Here are 9 crystals that contain germanium with their band gaps, calculated with optB88-vdW using VASP 6.6.1. Relaxation of the structures was done earlier, with r2SCAN. The average atomic mass column needs no calculation beyond the formula itself.

| crystal | mean atomic mass (u) | band gap (eV) |
|---|---|---|
| Si6GeSnC4 (Cm) | 34.0 | 0.00 |
| ZrTiSi3Ge (C2) | 49.3 | 0.00 |
| Si4GeSnC4 (P3m1) | 35.2 | 0.00 |
| WMoSi2Ge2 (Cm) | 80.2 | 0.00 |
| GeC (Iba2) | 42.3 | 0.17 |
| In2SiGeO7 (Cm) | 40.2 | 2.57 |
| Ga2SiGeO7 (Cm) | 32.0 | 2.93 |
| ZrSi3Ge2N8 (Cc) | 30.9 | 2.98 |
| Al2SiGeO7 (Cm) | 24.2 | 3.90 |

In the series Al2SiGeO7 3.90 eV, Ga2SiGeO7 2.93 eV, In2SiGeO7 2.57 eV, only one element changes, moving down its group, and the band gap goes down every time. Where the mean atomic mass is higher, the band gap tends to be smaller. GeC and Si6GeSnC4 go the other way. The mean atomic mass is 42.3 u for GeC and 34.0 u for Si6GeSnC4, so higher for GeC, but the band gap of GeC is larger, 0.17 eV against 0.00 eV. On average, the band gap is 3.13 eV for the 3 crystals that contain oxygen and 0.53 eV for the others.